## Calculated surface energy and mean nearest-neighbour distance across films that contain caesium

We run UPET with PET-OMAD-S on 14 films that contain caesium and report their calculated surface energy and mean nearest-neighbour distance in the table.

| crystal | crystal structure | film | surface energy (J/m²) | mean nearest-neighbour distance (Å) |
|---|---|---|---|---|
| CsLiCrO4(110) | F-43m | 5.8 Å | 0.2 | 1.86 |
| CsScF4(100) | I-4m2 | 12.2 Å | -0.1 | 2.09 |
| Cs2InAgF6(110) | Fm-3m | 9.6 Å | 0.3 | 2.30 |
| Cs2GeCS(11-20) | P-6m2 | 5.3 Å | -0.4 | 2.70 |
| CsCd4As3(11-20) | R-3m | 4.5 Å | 0.4 | 2.71 |
| Cs2PtBr6(110) | Fm-3m | 15.6 Å | 0.1 | 2.74 |
| CsLuS2(11-20) | P6_3/mmc | 5.9 Å | 0.6 | 2.77 |
| CsZr2As2(100) | I4/mmm | 4.5 Å | 0.9 | 2.80 |
| Cs2SnI6(111) | Fm-3m | 6.7 Å | 0.0 | 3.09 |
| CsKS(110) | half-Heusler | 5.5 Å | 0.2 | 3.11 |
| CsRbCl2(10-10) | P-3m1 | 12.0 Å | 0.2 | 3.23 |
| CsCl(001) | rock salt | 13.8 Å | 0.1 | 3.41 |
| Cs5Br4Cl(100) | I4/m | 5.6 Å | 0.1 | 3.41 |
| Cs2Te(110) | Pnma | 9.7 Å | 0.1 | 3.67 |

Sorting by the surface energy leaves the mean nearest-neighbour distance without any clear pattern. Of all entries, CsZr2As2(100) has the highest surface energy, at 0.9 J/m², and Cs2GeCS(11-20) has the lowest, at -0.4 J/m².